Effective electron mass and formation energy for a set of crystals that contain chlorine

Given: the effective electron mass and formation energy of 8 crystals that contain chlorine, as calculated with PBE in SIESTA 5.4.2. The formula alone fixes the mean atomic mass, so it is not a result of the calculations.

| crystal | structure | mean atomic mass (u) | electron mass (mₑ) | formation energy (eV/atom) |
|---|---|---|---|---|
| Na3Ag2Cl5 | R-3m | 46.2 | 0.387 | -1.3651 |
| InTl2AuCl6 | P-3m1 | 93.3 | 0.620 | -1.0324 |
| InTl2CuCl6 | P-3m1 | 80.0 | 0.749 | -1.1378 |
| Mn2PCl | R-3m | 44.1 | 0.834 | -0.4784 |
| Na5BrCl4 | I4/mmm | 33.7 | 0.382 | -1.8902 |
| Na12I2BrClO4 | I4/mmm | 35.5 | 0.314 | -1.4640 |
| CdPtCl6 | R-3 | 65.0 | 1.229 | -0.8447 |
| Li3Cu2Cl5 | C2/m | 32.5 | 0.536 | -1.3806 |

Of these, CdPtCl6 has the largest effective electron mass (1.229 mₑ) and Na12I2BrClO4 the smallest effective electron mass (0.314 mₑ). Crystals with a larger effective electron mass mostly have a higher formation energy. Compare InTl2CuCl6 and InTl2AuCl6: InTl2CuCl6 has the larger effective electron mass (0.749 mₑ, 0.620 mₑ), but the lower formation energy (-1.1378 eV/atom, -1.0324 eV/atom). The mean effective electron mass is 0.361 mₑ among the 3 crystals that contain sodium and 0.794 mₑ among the rest.